# Table of outward shift of the neighbours, maximum shift of a host atom and defect formation energy for point defects in crystals that contain tantalum

For 9 point defects in crystals that contain tantalum, we calculated the outward shift of the neighbours, maximum shift of a host atom and defect formation energy with PET-OMat-S in UPET 0.3.1, and the results are gathered in the table below.

| crystal | crystal structure | defect | mean outward shift of neighbours (Å) | max. shift of a host atom (Å) | defect formation energy (eV) |
|---|---|---|---|---|---|
| TaCrMo2N4 | P3m1 | Ta-on-Cr antisite, cell of 32 atoms | 0.04 | 0.114 | -0.71 |
| HfTa3C4 | Pm-3m | Hf-on-Ta antisite, cell of 32 atoms | 0.02 | 0.025 | -0.89 |
| HfTaNbC3 | P3m1 | Hf-on-Nb antisite, cell of 24 atoms | 0.01 | 0.017 | -1.00 |
| Na2TaZnO4 | P-6m2 | Na-on-Zn antisite, cell of 32 atoms | 0.17 | 0.166 | -1.57 |
| TaWMo5P7 | P3m1 | Ta-on-P antisite (site 3 of 7), cell of 42 atoms | 0.20 | 0.363 | 4.03 |
| ScTaRu2Si2 | Pmn2_1 | Ta-on-Ru antisite (site 1 of 2), cell of 24 atoms | 0.14 | 0.209 | 1.58 |
| TiTa2N3 | I4/mmm | Ti-on-Ta antisite, cell of 30 atoms | -0.01 | 0.039 | -1.82 |
| TaAgS3 | Cmcm | Ag-on-Ta antisite, cell of 30 atoms | 0.17 | 0.376 | 4.49 |
| TaW6Mo | R-3m | Mo-on-W antisite (next to 3 Mo, 1 Ta and 4 W), cell of 32 atoms | 0.00 | 0.007 | -0.02 |

Crystals with a larger maximum shift of a host atom mostly have a larger outward shift of the neighbours as well, although this is a tendency rather than a strict rule. An exception appears with the Ti-on-Ta antisite in TiTa2N3 and the Hf-on-Nb antisite in HfTaNbC3. The outward shift of the neighbours of the Ti-on-Ta antisite in TiTa2N3 is smaller (-0.01 Å, against 0.01 Å for the Hf-on-Nb antisite in HfTaNbC3), even though the Ti-on-Ta antisite in TiTa2N3 has the larger maximum shift of a host atom (0.039 Å, against 0.017 Å). The Ta-on-P antisite in TaWMo5P7 has the largest outward shift of the neighbours of the table, 0.20 Å. At the other end is the Ti-on-Ta antisite in TiTa2N3, with -0.01 Å.